**Calculated band gaps of crystals that contain tellurium**

For this report, the band gaps of 6 crystals that contain tellurium were calculated with PBEsol0 using VASP, and the results are collected in the following table. These calculations start from crystal structures which had been relaxed with HSE06+D3 beforehand. It should be said that the mean atomic mass does not come from the calculations but simply from the formula of each crystal.

| crystal | structure | mean atomic mass (u) | band gap (eV) |
|---|---|---|---|
| Bi6Te3Se4S2 | Cm | 134.4 | 2.192 |
| Bi2TeS2 | R-3m | 121.9 | 2.512 |
| Bi6Te3SeS5 | Cm | 125.1 | 2.420 |
| InGeTe3 | R-3 | 114.0 | 1.810 |
| Bi6Te3Se2S4 | Cm | 128.2 | 2.368 |
| Bi2TeSe2 | R-3m | 140.7 | 1.977 |

Knowing the band gap of a crystal in this table does not give a clear indication of its mean atomic mass. Of all the crystals in the table, Bi2TeS2 has the largest band gap at 2.512 eV, while InGeTe3 has the smallest band gap at 1.810 eV.